In the following table I have gathered the mean nearest-neighbour distance and minimum direct gap of 8 crystals with the spinel structure that contain oxygen, which were obtained from PBEsol calculations carried out in VASP 6.6.1. Unlike the other columns, the mean atomic mass was not calculated but taken from the formula of each crystal.

```
crystal  mean atomic mass (u)  mean nearest-neighbour distance (Å)  minimum direct gap (eV)
Mg2TiO4                    23                                 1.91                     4.50
Al2CoO4                    25                                 1.92                     0.88
MgCo2O4                    29                                 1.91                     0.80
MgRh2O4                    42                                 2.02                     1.05
CoRh2O4                    47                                 1.97                     0.30
Ag2MoO4                    54                                 1.97                     1.81
Cd2SnO4                    58                                 2.08                     0.15
MgIr2O4                    68                                 2.05                     1.03
```

The mean nearest-neighbour distance and the mean atomic mass appear to be linked, since a larger mean nearest-neighbour distance generally comes with a higher mean atomic mass in this set. One exception can be seen when comparing MgRh2O4 with Ag2MoO4. Although MgRh2O4 has the larger mean nearest-neighbour distance (2.02 Å against 1.97 Å), its mean atomic mass of 42 u is lower than that of Ag2MoO4, which is 54 u.